For 9 crystals that contain sulfur, the table gives the minimum direct gaps that HSE06 calculations in VASP 6.6.1 yield. The crystal structures come from an earlier relaxation with PBEsol. The formula alone fixes the mean atomic mass, so this column does not depend on the calculations.

```
crystal      structure  minimum direct gap (eV)  mean atomic mass (u)
NaS           P6_3/mmc                      2.4                 27.52
Mg2Zn3SeS4         R3m                      2.9                 45.20
MgZnSeS           P3m1                      2.9                 50.18
Mg6TeSe4S         P3m1                      2.3                 51.78
TiSeS       I2_12_12_1                      2.2                 52.97
MgCdSeS           Pmm2                      2.7                 61.94
Zn2CdHgS4         P3m1                      1.8                 71.50
InS               Pnnm                      2.3                 73.44
PdPtSe2S2       P2_1/c                      1.6                 87.26
```

Crystals with a higher mean atomic mass mostly have a smaller minimum direct gap. The tendency does not hold for MgZnSeS and NaS. Although MgZnSeS has a higher mean atomic mass (50.18 u against 27.52 u), its minimum direct gap is larger than that of NaS (2.9 eV against 2.4 eV).

Compare MgCdSeS with Mg6TeSe4S as well. Here the higher mean atomic mass belongs to MgCdSeS (61.94 u, while Mg6TeSe4S has 51.78 u), and still MgCdSeS shows a larger minimum direct gap, namely 2.7 eV against 2.3 eV. The 4 crystals that contain magnesium have a mean minimum direct gap of 2.7 eV, the others a mean of 2.1 eV.